**Crystals of the CsCl type and their calculated lattice parameters a**

Calculations with PBEsol, carried out in the unnamed code, provide the lattice parameters a of the 8 crystals of the CsCl type listed in the table below. It should be kept in mind that the mean atomic mass follows from the formula and is therefore not an outcome of the calculations.

| crystal | mean atomic mass (u) | a (Å) |
|---|---|---|
| NiAl | 42.84 | 2.86 |
| MnS | 43.50 | 2.93 |
| NiTi | 53.28 | 2.97 |
| AgZn | 86.62 | 3.12 |
| LaN | 76.46 | 3.12 |
| InP | 72.90 | 3.39 |
| CaIn | 77.45 | 3.79 |
| CsBr | 106.41 | 4.24 |

As a general tendency, rather than a rule, the crystals with a larger lattice parameter a are also those with a higher mean atomic mass. Compared with AgZn, InP has the larger lattice parameter a (3.39 Å against 3.12 Å) and nevertheless the lower mean atomic mass (72.90 u against 86.62 u), contrary to the tendency. The lattice parameter a ranges from 2.86 Å for NiAl to 4.24 Å for CsBr.